**Density, mean nearest-neighbour distance and formation energy: values for crystals of four elements**

Calculations with LDA in CP2K 2026.2 supplied the density, mean nearest-neighbour distance and formation energy shown below for 8 crystals of four elements. The mean atomic mass requires no calculation beyond the formula itself.

| crystal | structure | mean atomic mass (u) | density (g/cm³) | mean nearest-neighbour distance (Å) | formation energy (eV/atom) |
|---|---|---|---|---|---|
| TiSiN2F2 | Cmmm | 23.7 | 3.766 | 1.8753 | −1.91 |
| In8Te2Se3S3 | P3m1 | 94.2 | 5.518 | 2.6329 | −0.48 |
| Na3In2CoO6 | C2/m | 37.8 | 5.700 | 2.0688 | −1.74 |
| ZnNiAs2Te2 | Pmn2_1 | 88.2 | 6.092 | 2.3741 | −0.02 |
| CdHgSnSe3 | P3m1 | 111.4 | 6.105 | 2.6608 | −0.23 |
| Ga2In4As3N3 | P3m1 | 72.1 | 6.216 | 2.2009 | −0.06 |
| Mo4Te4Se3S | P3m1 | 96.9 | 7.395 | 2.5789 | −0.45 |
| Hg6TeSeS4 | P3m1 | 128.2 | 7.958 | 2.5548 | −0.21 |

The density ranges from 3.766 g/cm³ for TiSiN2F2 to 7.958 g/cm³ for Hg6TeSeS4. On the whole, the density is higher where the mean atomic mass is higher. Compared with Ga2In4As3N3, In8Te2Se3S3 has the higher mean atomic mass (94.2 u against 72.1 u) and yet the lower density (5.518 g/cm³ against 6.216 g/cm³). The lower density of In8Te2Se3S3 compared with Ga2In4As3N3, despite its heavier atoms, follows from its larger volume per atom: 28.3 Å³ as opposed to 19.3 Å³. Since density is mean atomic mass over volume per atom, the extra volume more than offsets the greater mass. Crystals that contain sulfur, 3 in number, show a mean density of 6.957 g/cm³, compared with 5.576 g/cm³ for the rest. LDA usually gives volumes slightly smaller than measured, and so densities slightly too high.